This table covers 11 crystals that contain oxygen. For each of them it gives the transverse speed of sound and Young's modulus. The values come from SevenNet-0 calculations run in SevenNet 0.13.0.

```
crystal	structure	transverse speed of sound (km/s)	Young's modulus (GPa)
Rb2Al2BiSbO7	P3m1	1.91	42.62
TaAuO4	P2/c	1.54	56.18
AlAu2PbO4	P-3m1	1.66	78.38
TaV2MoO8	Cm	2.48	89.55
InCuW2O8	P2	2.10	91.47
Mg4ZnNi3O8	P-6m2	2.93	98.58
Sc2FeRuO6	R3	3.14	133.02
MgZnGeO4	Imma	3.82	192.72
Mg3ZnO4	P2/m	4.38	208.50
Ba3HfTi2O9	P-3m1	3.80	242.22
SiGeSn2O8	P2	3.96	252.23
```

Sorted by Young's modulus, the table starts with Rb2Al2BiSbO7 at 42.62 GPa. It ends with SiGeSn2O8 at 252.23 GPa. In most pairs of crystals, the one with the higher Young's modulus also has the higher transverse speed of sound. TaAuO4 does not fit this pattern when set beside Rb2Al2BiSbO7. Its Young's modulus is higher, 56.18 GPa against 42.62 GPa. Its transverse speed of sound is lower, 1.54 km/s against 1.91 km/s.